We calculated density of states near the Fermi level and maximum shift of a host atom for 12 point defects in crystals that contain cobalt with PBEsol in VASP, and the results are collected in the table below.

| crystal | crystal structure | defect | DOS within 0.4 eV of the Fermi level (states/eV per atom) | max. shift of a host atom (Å) |
|---|---|---|---|---|
| CoNiSi4 | P4/mmm | Ni-on-Co antisite, cell of 24 atoms | 0.17 | 0.028 |
| CoSi2 | R-3m | Si interstitial, −2.25% biaxial strain in the (111) plane, cell of 25 atoms | 0.22 | 1.964 |
| CoNi3Si8 | Pm-3m | Ni interstitial, cell of 25 atoms | 0.24 | 0.061 |
| Co3NiSi8 | Pmmm | Co vacancy (site 1 of 2), cell of 23 atoms | 0.25 | 0.107 |
| CoNi2Si6 | P-3m1 | Co-on-Si antisite (next to 3 Co, 1 Ni and 6 Si), cell of 36 atoms | 0.30 | 0.102 |
| CoIrSi4 | P4/mmm | Co interstitial, cell of 25 atoms | 0.32 | 0.109 |
| Al2CoNi | Pmma | Al-on-Ni antisite, cell of 32 atoms | 0.48 | 0.145 |
| LiCoAs | P4/nmm | Li-on-As antisite, cell of 24 atoms | 0.51 | 0.144 |
| Co3S4 | Fd-3m | Co interstitial, cell of 29 atoms | 0.57 | 0.403 |
| NbAlCo2 | P4/mmm | Nb vacancy, cell of 31 atoms | 0.74 | 0.333 |
| SrCo2As2 | I4/mmm | As vacancy, cell of 24 atoms | 0.80 | 0.091 |
| Fe2Co3Ni3 | P4mm | Co-on-Fe antisite (next to 8 Co and 4 Ni), cell of 32 atoms | 0.95 | 0.019 |

The Co-on-Fe antisite in Fe2Co3Ni3 comes out on top for density of states near the Fermi level with 0.95 states/eV per atom, while the Ni-on-Co antisite in CoNiSi4 sits at the bottom with 0.17 states/eV per atom. Knowing the maximum shift of a host atom of a crystal here tells you little about its density of states near the Fermi level. The 6 crystals that contain silicon have a mean density of states near the Fermi level of 0.25 states/eV per atom, against 0.68 states/eV per atom for the rest.